This brief records the outward shift of the neighbours and maximum shift of a host atom calculated for 10 point defects in crystals that contain zinc. All values came from Stillinger-Weber calculations run in LAMMPS.

| crystal | crystal structure | defect | mean outward shift of neighbours (Å) | max. shift of a host atom (Å) |
|---|---|---|---|---|
| ZnCdTeSe | R3m | Cd vacancy, cell of 27 atoms | 0.006 | 0.011 |
| ZnSe | zinc blende | Zn-on-Se antisite, cell of 32 atoms | 0.063 | 0.063 |
| Zn4TeSe3 | P-43m | Zn-on-Se antisite, cell of 32 atoms | 0.060 | 0.068 |
| Zn3HgTe4 | P3m1 | Hg-on-Zn antisite (site 1 of 3), cell of 32 atoms | 0.105 | 0.125 |
| Zn2TeSe | Cm | Se-on-Te antisite, −1.5% biaxial strain in the (11-20) plane, cell of 32 atoms | -0.130 | 0.135 |
| Zn3Te2Se | P3m1 | Se-on-Te antisite (site 2 of 4), cell of 36 atoms | -0.132 | 0.147 |
| ZnS | P6_3mc | Zn vacancy (site 1 of 2), cell of 31 atoms | -0.317 | 0.337 |
| CdZnS2 | R3m | Cd vacancy (site 2 of 2), cell of 31 atoms | -0.447 | 0.511 |
| Zn2CdS3 | R3 | Cd vacancy (site 1 of 2), cell of 23 atoms | -0.466 | 0.512 |
| ZnCd3S4 | P3m1 | Cd vacancy (site 3 of 3), −2.4% biaxial strain in the (0001) plane, cell of 31 atoms | -0.410 | 0.516 |

Where the maximum shift of a host atom was larger, the outward shift of the neighbours was usually smaller. An exception appeared between the Hg-on-Zn antisite in Zn3HgTe4 and the Cd vacancy in ZnCdTeSe. The maximum shift of a host atom was 0.125 Å for the Hg-on-Zn antisite in Zn3HgTe4 and 0.011 Å for the Cd vacancy in ZnCdTeSe, but the outward shift of the neighbours was 0.105 Å and 0.006 Å, so the outward shift of the neighbours of the Hg-on-Zn antisite in Zn3HgTe4 was larger.